The table below lists the Young's modulus, Poisson's ratio and transverse speed of sound of 15 crystals of space group P-3m1, calculated with PET-OMat-S in UPET.

| crystal | Young's modulus (GPa) | Poisson's ratio | transverse speed of sound (km/s) |
|---|---|---|---|
| Mg2CrMoN4 | 424.4 | 0.19 | 5.61 |
| Hf3Ti3Al6C10 | 348.8 | 0.20 | 4.77 |
| Sc5RuN6 | 285.0 | 0.27 | 4.69 |
| Hf2TiCN2 | 401.8 | 0.23 | 3.88 |
| YInN2 | 232.8 | 0.25 | 3.67 |
| AlFe2Co3 | 240.7 | 0.28 | 3.53 |
| ZrHf2WN4 | 322.4 | 0.29 | 3.21 |
| TiCrWN3 | 238.4 | 0.36 | 3.05 |
| HfMo2N3 | 264.0 | 0.35 | 3.02 |
| ZnNiSb2 | 76.1 | 0.32 | 1.95 |
| SrAg2Se2 | 38.9 | 0.37 | 1.53 |
| AuPd5Sn6 | 57.9 | 0.40 | 1.48 |
| CdPb2Te3 | 33.1 | 0.36 | 1.27 |
| AgAuSn2 | 39.0 | 0.40 | 1.22 |
| Ag2Au3Pd4Sn3 | 34.1 | 0.45 | 0.99 |

At 424.4 GPa, Mg2CrMoN4 has the highest Young's modulus in the table, and CdPb2Te3, at 33.1 GPa, has the lowest. Across the table, the transverse speed of sound is usually higher where the Young's modulus is higher. Against this tendency, the transverse speed of sound of HfMo2N3 is lower than that of YInN2, 3.02 km/s as opposed to 3.67 km/s, even though HfMo2N3 has the higher Young's modulus of the two (264.0 GPa as opposed to 232.8 GPa). For the 3 crystals that contain silver, the mean Young's modulus comes to 37.3 GPa, whereas the other crystals average 243.8 GPa.

From calculations alone, it cannot be told whether all of these crystals can be made, and a number of them exist only on paper.